The following table collects effective electron mass and minimum direct gap for 17 crystals that contain cadmium. These are calculated values, obtained with PBEsol using the unnamed code.

| crystal | structure | electron mass (mₑ) | minimum direct gap (eV) |
|---|---|---|---|
| Na6CdCl8 | Fm-3m | 0.47 | 4.1 |
| Y2CdSiO6 | R-3 | 0.46 | 4.0 |
| Li4Cd2SiGeO8 | Pm | 0.38 | 2.9 |
| Mg5CdO6 | Cm | 0.32 | 2.3 |
| Cd3Br2Cl2F2 | Fmmm | 0.30 | 2.1 |
| Cd3Br4F2 | I4/mmm | 0.26 | 1.7 |
| MgZnCd2S4 | P3m1 | 0.16 | 1.5 |
| CaMg2ZnCd2O6 | Cm | 0.25 | 1.3 |
| Cd2SiSnP4 | I-4 | 0.11 | 1.2 |
| Zn3Cd3Se2S4 | P3m1 | 0.12 | 1.1 |
| Cs2Cd2Br3Cl3 | Pmm2 | 0.19 | 1.0 |
| Y2CdS4 | spinel | 0.22 | 1.0 |
| Cd2PbSe3 | P3m1 | 0.20 | 1.0 |
| ZnCdTe2 | P-4m2 | 0.07 | 0.8 |
| ZnCd3HgS5 | Cm | 0.09 | 0.7 |
| CaZnCd2O4 | P3m1 | 0.19 | 0.6 |
| CdSe | zinc blende | 0.05 | 0.5 |

Among the crystals in the table, Na6CdCl8 has the largest minimum direct gap (4.1 eV), and CdSe has the smallest minimum direct gap (0.5 eV). If we compare the effective electron mass with the minimum direct gap, we see a general tendency for a larger effective electron mass to come with a larger minimum direct gap. Y2CdS4 and MgZnCd2S4 are one example that goes against this tendency. Y2CdS4 has the larger effective electron mass (0.22 mₑ against 0.16 mₑ), but its minimum direct gap is smaller: 1.0 eV against 1.5 eV. The same kind of exception appears for CaZnCd2O4 and Cd2SiSnP4. Although the effective electron mass of CaZnCd2O4 (0.19 mₑ) is larger than that of Cd2SiSnP4 (0.11 mₑ), the minimum direct gap of CaZnCd2O4 (0.6 eV) is smaller than that of Cd2SiSnP4 (1.2 eV). The calculations describe each crystal as if it existed, but they do not show that it can be made, and some of these crystals exist only on paper.